# Calculated volume per atom, density, minimum optical phonon frequency and maximum zone-centre phonon frequency without LO shift of crystals that contain oxygen

The table below lists the volume per atom, density, minimum optical phonon frequency and maximum zone-centre phonon frequency without LO shift of 16 crystals that contain oxygen, all calculated with SevenNet-0 in SevenNet 0.13.0.

```
crystal              volume per atom (Å³)  density (g/cm³)  min. optical phonon at Γ (cm⁻¹)  max. phonon at Γ, no LO shift (cm⁻¹)
Mg2ZnO3 (I4/mmm)                     9.83              4.6                           152.70                                   550
Na2CaSiO4 (I-42m)                   13.03              2.8                            93.52                                   852
LaLuCu2O4 (C2/m)                    16.45              6.4                            66.78                                   673
Ba3Zr2HfO9 (P4/mmm)                 15.21              6.7                            62.22                                   718
GaInCdO4 (R3m)                      13.30              6.4                            62.15                                   560
ScTaPb2O6 (Amm2)                    14.25              8.6                            42.67                                   722
Ag3AsO3 (R3c)                       14.53              7.3                            38.57                                   624
ScNbPb2O6 (Pmm2)                    14.72              7.3                           -43.40                                   749
BaSrZr2O6 (I-42m)                   14.88              5.6                           -55.94                                   768
KSrZr2O6 (P4/mmm)                   14.99              4.5                           -81.40                                   695
Na2O (Pn-3m)                        20.73              1.7                           -95.15                                   448
SiGeSnO6 (P2)                       17.60              3.3                          -102.84                                  1063
KLaTi2O6 (I-42m)                    12.17              5.0                          -145.86                                   765
BaCuOF (P4/nmm)                     16.29              6.0                          -147.92                                   321
NbWO5 (Pmmm)                        14.25              5.9                          -168.48                                   650
BaHfAl2O6 (I-42m)                   10.98              7.0                          -214.04                                   687
```

Looking down the maximum zone-centre phonon frequency without LO shift column, the largest value belongs to SiGeSnO6 (1063 cm⁻¹) and the smallest to BaCuOF (321 cm⁻¹). Knowing the density of a crystal here tells us little about its maximum zone-centre phonon frequency without LO shift. BaCuOF and NbWO5 have nearly the same density (6.0 g/cm³ and 5.9 g/cm³), but clearly different maximum zone-centre phonon frequencies without LO shift (321 cm⁻¹ and 650 cm⁻¹). When you meet a negative number among the phonon frequencies in the table, read it as an imaginary frequency. The structure in this form is then not stable. Calculations of this kind do not tell us whether all of these crystals can be made. Some of them exist only on paper.